Table of volume per atom, formation energy and density for crystals that contain aluminium

This table lists the volume per atom, formation energy and density of 7 crystals that contain aluminium, calculated with r2SCAN in VASP. Unlike the other columns, the mean atomic mass is simply worked out from each formula.

<table>
<tr><th>crystal</th><th>mean atomic mass (u)</th><th>volume per atom (Å³)</th><th>formation energy (eV/atom)</th><th>density (g/cm³)</th></tr>
<tr><td>SrTiAl2O6 (R32)</td><td>28.54</td><td>10.07</td><td>-3.12</td><td>4.707</td></tr>
<tr><td>Al6Ni2CuPt3 (Cmmm)</td><td>77.34</td><td>13.37</td><td>-0.78</td><td>9.606</td></tr>
<tr><td>AlB3Sb2N2 (P3m1)</td><td>41.37</td><td>13.42</td><td>0.29</td><td>5.118</td></tr>
<tr><td>AlGa3P2N2 (Cm)</td><td>40.76</td><td>15.28</td><td>-0.51</td><td>4.429</td></tr>
<tr><td>AlGa3As3N (Pmm2)</td><td>59.37</td><td>19.14</td><td>-0.42</td><td>5.151</td></tr>
<tr><td>Al2In2SbAs2P (P1)</td><td>73.27</td><td>26.24</td><td>-0.42</td><td>4.636</td></tr>
<tr><td>LaAlPb (I4_1md)</td><td>124.36</td><td>28.10</td><td>-0.52</td><td>7.348</td></tr>
</table>

The mean atomic mass and the density mostly move together, so a higher mean atomic mass usually means a higher density. Al2In2SbAs2P and AlB3Sb2N2 go against the trend. With 73.27 u against 41.37 u, Al2In2SbAs2P has the higher mean atomic mass, yet its density of 4.636 g/cm³ is lower than the 5.118 g/cm³ of AlB3Sb2N2. Al2In2SbAs2P has the heavier atoms but is still the less dense of the two. Its atoms take up more room, at 26.24 Å³ each compared with 13.42 Å³ for AlB3Sb2N2. Because density is mean atomic mass divided by volume per atom, that is enough to put Al2In2SbAs2P behind. At 9.606 g/cm³, the density of Al6Ni2CuPt3 is the highest density here. The lowest density is that of AlGa3P2N2, at 4.429 g/cm³. The mean density is 4.899 g/cm³ across the 3 crystals that contain nitrogen, compared with 6.574 g/cm³ across the others. Some of these crystals exist only on paper, and calculations of this kind can't say whether all of them can be made.